**Crystals that contain antimony and their computed effective hole mass, minimum direct gap and effective electron mass**

We computed effective hole mass, minimum direct gap and effective electron mass with LDA in FLEUR for 9 crystals that contain antimony, and the table gives the results. The geometries come from an earlier relaxation with r2SCAN. The formula alone gives the mean atomic mass, so that column does not depend on the calculations.

| crystal | hole mass (mₑ) | minimum direct gap (eV) | electron mass (mₑ) | mean atomic mass (u) |
|---|---|---|---|---|
| NaSbN2 (R-3m) | 1.7 | 2.029 | 0.2 | 43 |
| InSb2BrO4 (P4/mmm) | 0.8 | 1.718 | 0.2 | 63 |
| PbSb2O6 (P-31m) | 0.7 | 2.427 | 0.4 | 61 |
| OsSb2 (Pnnm) | 0.4 | 0.725 | 0.8 | 145 |
| LiScRhSb (F-43m) | 0.4 | 1.193 | 0.5 | 69 |
| LiYRhSb (F-43m) | 0.3 | 1.041 | 0.4 | 80 |
| Li3Sb (Fm-3m) | 0.3 | 2.288 | 0.4 | 36 |
| LiLuRhSb (F-43m) | 0.3 | 0.744 | 3.7 | 102 |
| AlSb (wurtzite) | 0.2 | 0.908 | 0.1 | 74 |

For most of these crystals, a higher mean atomic mass goes along with a smaller minimum direct gap. The tendency does not hold for PbSb2O6 and NaSbN2. The mean atomic mass is 61 u for PbSb2O6 and 43 u for NaSbN2, while the minimum direct gap is 2.427 eV and 2.029 eV respectively, so the minimum direct gap of PbSb2O6 is larger. At one end of the minimum direct gap range we find PbSb2O6 with 2.427 eV, and at the other end OsSb2 with 0.725 eV.